### Crystals of space group P-43m that contain antimony: estimated Vickers hardness and Debye temperature

Below you will find 7 crystals of space group P-43m that contain antimony with their estimated Vickers hardness and Debye temperature, all of them computed with r2SCAN in GPAW 26.7.0.

| crystal | estimated Vickers hardness (GPa) | elastic Debye temperature (K) |
|---|---|---|
| Al4SbP3 | 7 | 458.3 |
| Al4SbAs3 | 6 | 371.9 |
| Ga4SbAs3 | 7 | 323.9 |
| Al3GaSb4 | 5 | 290.5 |
| AlGa3Sb4 | 5 | 276.8 |
| In4SbP3 | 5 | 270.0 |
| In4SbAs3 | 4 | 231.4 |

The Debye temperature ranges from 231.4 K for In4SbAs3 to 458.3 K for Al4SbP3. Crystals with a higher Debye temperature mostly have a higher estimated Vickers hardness as well. Al4SbAs3 and Ga4SbAs3 go against this. The Debye temperature of Al4SbAs3 is higher (371.9 K against 323.9 K), but its estimated Vickers hardness is lower than that of Ga4SbAs3 (6 GPa against 7 GPa).